### Computed density and Poisson's ratio for crystals that contain niobium

This report covers 16 crystals that contain niobium. Their density and Poisson's ratio were obtained from PET-OMat-S calculations carried out in UPET and are given in the following table.

```
crystal            density (g/cm³)  Poisson's ratio
NbAl6W (C2/m)                5.848             0.23
TiNbSi2Ge2 (C2)              6.146             0.21
NbVC2 (P-6)                  6.270             0.32
Nb3V3CoRh (R3)               8.186             0.32
TiNb2CoCu6 (P4mm)            8.270             0.40
TaNb4C5 (C2/m)               8.930             0.27
Zr2TaNbC2N2 (Pc)             8.931             0.26
Nb2CuRu (P4/mmm)             9.270             0.37
TaNb3N4 (P-6m2)              9.834             0.27
Ta2NbGe6 (C222)              9.981             0.24
TaNbN2 (Pbcm)               11.561             0.28
Ta2NbN3 (Pmc2_1)            11.807             0.26
Ta5Nb3C2N2 (Pm)             12.316             0.31
Ta3NbC4 (Cmmm)              12.585             0.26
Nb3Co6PtW3 (Cm)             12.816             0.30
Nb3W5 (R32)                 14.399             0.36
```

A comparison of Poisson's ratio and density across the table reveals no clear trend. The highest density in the table belongs to Nb3W5 (14.399 g/cm³), the lowest to NbAl6W (5.848 g/cm³).